### Crystals of space group P2/m, calculated mean nearest-neighbour distance and Young's modulus

Listed: mean nearest-neighbour distance and Young's modulus of 8 crystals of space group P2/m. All values were calculated with PBE in the unnamed plane-wave code.

| crystal | mean nearest-neighbour distance (Å) | Young's modulus (GPa) |
|---|---|---|
| BaMgCd4Sb4 | 2.980 | 32.4 |
| BaSrCd4Sb4 | 3.025 | 44.7 |
| Y4As3F3 | 2.388 | 60.6 |
| Ca3Mg3N4 | 2.141 | 102.2 |
| Zr3GeO8 | 2.022 | 244.0 |
| Hf3GeO8 | 2.018 | 262.6 |
| Ti3GeO8 | 1.937 | 284.9 |
| NbW3O8 | 1.990 | 347.9 |

The mean nearest-neighbour distance ranges from 1.937 Å for Ti3GeO8 to 3.025 Å for BaSrCd4Sb4. Crystals with a higher Young's modulus mostly have a smaller mean nearest-neighbour distance.

An exception is BaSrCd4Sb4: its Young's modulus is higher than that of BaMgCd4Sb4 (44.7 GPa against 32.4 GPa), yet its mean nearest-neighbour distance is larger (3.025 Å against 2.980 Å). The mean nearest-neighbour distance is not monotonic down the group in Ti3GeO8 1.937 Å, Zr3GeO8 2.022 Å, Hf3GeO8 2.018 Å.